Calculated band gaps of crystals of space group P3m1

Table 1 gives calculated values of band gaps for 16 crystals of space group P3m1. The calculations used HSE06@PBE and were run in GPAW. Before these calculations, all structures had been relaxed with PBE. The mean atomic mass requires no calculation beyond the formula of each crystal.

| crystal | mean atomic mass (u) | band gap (eV) |
|---|---|---|
| Al5InN6 | 27.8 | 2.5 |
| YAl3N4 | 28.2 | 3.4 |
| RbAgGeF6 | 42.2 | 5.0 |
| In6AsP5 | 76.6 | 0.8 |
| MgCd3O4 | 53.2 | 1.4 |
| Y3Al3Ga2N8 | 37.4 | 2.6 |
| La2LuYO6 | 63.8 | 6.0 |
| Al2Ga3In3P8 | 53.5 | 1.5 |
| Zn3CdS4 | 54.6 | 2.5 |
| Zn2TeSe | 84.3 | 1.2 |
| YAl3Ga2N6 | 32.8 | 3.2 |
| MgSiN2 | 20.1 | 2.9 |
| Mg2ZnTe2S | 66.9 | 1.3 |
| Cd3Se2S | 87.9 | 1.3 |
| Mg3Zn2CdO6 | 34.3 | 2.2 |
| ZnCd2Se3 | 87.9 | 1.3 |

At 6.0 eV, the band gap of La2LuYO6 is the largest in the set. At 0.8 eV, that of In6AsP5 is the smallest. Where the band gap is larger, the mean atomic mass is usually lower. La2LuYO6 runs against this tendency when compared with Al5InN6. Its band gap is larger, with 6.0 eV as opposed to 2.5 eV. Its mean atomic mass, however, is higher, with 63.8 u as opposed to 27.8 u. The mean band gap is 3.8 eV over the 4 crystals that contain yttrium. Over all other crystals it is 2.0 eV.